Calculated bulk modulus, density, formation energy and volume per atom for crystals that contain strontium

Listed below are 8 crystals that contain strontium with their bulk modulus, density, formation energy and volume per atom, as calculated with r2SCAN in VASP.

| crystal | structure | bulk modulus (GPa) | density (g/cm³) | formation energy (eV/atom) | volume per atom (Å³) |
|---|---|---|---|---|---|
| SrHg2 | P6/mmm | 36.8 | 9.366 | -0.5606 | 28.9 |
| SrTiGaIr | F-43m | 115.5 | 9.137 | -0.1824 | 18.1 |
| BaSrHf2O6 | P4/mmm | 178.0 | 7.969 | -3.7367 | 14.1 |
| BaSrNb2O6 | Fm-3m | 187.2 | 6.241 | -3.1555 | 13.5 |
| BaSrNbAlO6 | F-43m | 180.7 | 5.972 | -3.3078 | 12.3 |
| Sr3PbO | Pm-3m | 46.6 | 5.807 | -1.6610 | 27.8 |
| Sr6SiGeO2 | P4/mmm | 52.1 | 4.253 | -1.5413 | 25.7 |
| K3Sr | Cu3Au type | 5.0 | 1.207 | 0.1180 | 70.5 |

The table showed a tendency for crystals of higher formation energy to have a larger volume per atom. An exception was SrTiGaIr: its formation energy of -0.1824 eV/atom was higher than the -1.6610 eV/atom of Sr3PbO, yet its volume per atom, 18.1 Å³, was smaller than that of Sr3PbO, 27.8 Å³. For the 3 crystals that contain barium, the mean formation energy came to -3.4000 eV/atom. The remaining crystals averaged -0.7655 eV/atom.